The values of effective hole mass and band gap below were calculated, not measured. They cover 15 crystals of four elements and were obtained with TPSS in VASP 6.6.1. These calculations start from structures already relaxed with r2SCAN. The mean atomic mass comes directly from the formula, not from the calculations.

```
crystal,structure,mean atomic mass (u),hole mass (mₑ),band gap (eV)
Cd6Te4SeS,P3,108,0.215,0.61
Mg3ZnCd2Te6,P31m,94,0.314,1.53
Zn6Te4SeS,P3,84,0.261,0.95
Al5Ga3Sb7As,P1,79,0.116,0.44
HfTiPb2O6,P4mm,74,0.521,2.50
Al5Ga3Sb3As5,Cm,68,0.149,0.42
TiSnPb2O6,Pmm2,68,0.668,2.33
Ba2NbBiO6,I4/m,67,0.396,2.31
CsHgAs3O6,R3,59,0.948,1.69
Sr2NbBiO6,I4/m,57,0.433,2.23
LaMgInO4,I4mm,49,2.006,1.67
TiAl2PbO6,P4/mmm,41,0.384,0.46
Al4In2WO12,P1,38,1.446,2.87
CaMgMn3O8,Cm,27,5.974,1.20
Mg4TiSiO8,P3m1,22,2.971,4.65
```

Of all entries, CaMgMn3O8 has the largest effective hole mass (5.974 mₑ). Al5Ga3Sb7As has the smallest (0.116 mₑ). Sorting by the mean atomic mass roughly sorts the crystals by the effective hole mass in reverse. The tendency does not hold for TiSnPb2O6 and TiAl2PbO6. TiSnPb2O6 has a higher mean atomic mass (68 u vs. 41 u). Its effective hole mass is nonetheless larger (0.668 mₑ vs. 0.384 mₑ). The 4 crystals that contain magnesium have a mean effective hole mass of 2.816 mₑ. The others average 0.503 mₑ.